# Calculated mean nearest-neighbour distance and refractive index of crystals that contain magnesium

We calculated the mean nearest-neighbour distance and refractive index of 12 crystals that contain magnesium with PBE in Quantum ESPRESSO. The table collects the results.

| crystal | mean nearest-neighbour distance (Å) | long-wavelength refractive index |
|---|---|---|
| MgTe (rock salt) | 2.9879 | 3.0 |
| CaMg2Sb2 (P-3m1) | 2.9481 | 3.3 |
| MgSe (rock salt) | 2.7542 | 2.6 |
| Mg2PI (P3m1) | 2.6650 | 2.6 |
| Mg2PBr (P3m1) | 2.5869 | 2.4 |
| Mg2PCl (P3m1) | 2.5168 | 2.3 |
| MgCd2S3 (P3m1) | 2.5162 | 2.3 |
| MgZnS2 (P-4m2) | 2.3921 | 2.2 |
| Mg3CdF8 (Pm-3m) | 2.2105 | 1.5 |
| MgO (P6_3/mmc) | 2.0338 | 1.7 |
| MgZn3O4 (I-42m) | 1.9908 | 2.1 |
| MgH2 (rutile) | 1.9433 | 2.0 |

As a tendency, a larger mean nearest-neighbour distance is found together with a higher refractive index. Against this tendency, MgZn3O4 has a higher refractive index than Mg3CdF8 (2.1 and 1.5) and still a smaller mean nearest-neighbour distance (1.9908 Å and 2.2105 Å). The refractive index is highest for CaMg2Sb2 (3.3) and lowest for Mg3CdF8 (1.5). Going down the group in Mg2PCl 2.3, Mg2PBr 2.4, Mg2PI 2.6, with only one element replaced, the refractive index increases throughout.